Computed volume per atom and density for a set of crystals of space group P6_3/mcm

The following table holds the volume per atom and density of 9 crystals of space group P6_3/mcm. The values come from calculations in VASP with PBE. The mean atomic mass follows from the chemical formula and is not a result of the calculations.

| crystal | volume per atom (Å³) | density (g/cm³) | mean atomic mass (u) |
|---|---|---|---|
| Ge3N | 16.4 | 5.87 | 58.0 |
| LiAs5 | 19.8 | 5.34 | 63.6 |
| Mg3Cd2Te3 | 32.3 | 4.38 | 85.1 |
| ZnS3 | 17.3 | 3.87 | 40.4 |
| Ba | 61.4 | 3.71 | 137.3 |
| Si3F | 14.0 | 3.07 | 25.8 |
| C3N | 9.5 | 2.19 | 12.5 |
| Mg3C | 18.4 | 1.92 | 21.2 |
| Li3Si | 14.9 | 1.36 | 12.2 |

In most cases, a larger volume per atom goes with a higher mean atomic mass. Mg3C and Ge3N depart from this tendency. The volume per atom of Mg3C is larger (18.4 Å³ against 16.4 Å³), but its mean atomic mass is lower (21.2 u against 58.0 u). The volume per atom is largest for Ba, at 61.4 Å³, and smallest for C3N, at 9.5 Å³. PBE usually gives volumes slightly larger than measured, and so densities slightly too low.